# Effective electron mass and minimum direct gap of crystals that contain thallium

For 11 crystals that contain thallium, the table gives the effective electron mass and minimum direct gap as calculated with PBEsol in Quantum ESPRESSO 7.5.

\begin{tabular}{lrr}
\hline
crystal & electron mass (mₑ) & minimum direct gap (eV) \\
\hline
CsHfTlF6 (P3m1) & 0.972 & 5.94 \\
NaZn2TlF6 (Pmm2) & 0.617 & 4.30 \\
Tl2SnCl6 (Fm-3m) & 0.417 & 2.26 \\
K2TlBiCl6 (Fm-3m) & 0.267 & 1.71 \\
Tl3Br2Cl (P-6m2) & 0.240 & 1.70 \\
NaTlO (P6\_3mc) & 0.259 & 1.57 \\
Li2TlBiCl6 (Fm-3m) & 1.068 & 1.42 \\
Tl3SbSe3 (R3m) & 0.270 & 0.81 \\
NaTlO2 (R-3m) & 0.228 & 0.74 \\
NbTlPt (half-Heusler) & 0.152 & 0.70 \\
TlCu7O4 (C2/m) & 0.150 & 0.45 \\
\hline
\end{tabular}

CsHfTlF6 has the largest minimum direct gap in the table, 5.94 eV, and TlCu7O4 the smallest, 0.45 eV. A larger minimum direct gap mostly goes with a larger effective electron mass in this table. The tendency does not hold for Tl2SnCl6 and Li2TlBiCl6: Tl2SnCl6 has the larger minimum direct gap, 2.26 eV against 1.42 eV, but a smaller effective electron mass, 0.417 mₑ against 1.068 mₑ.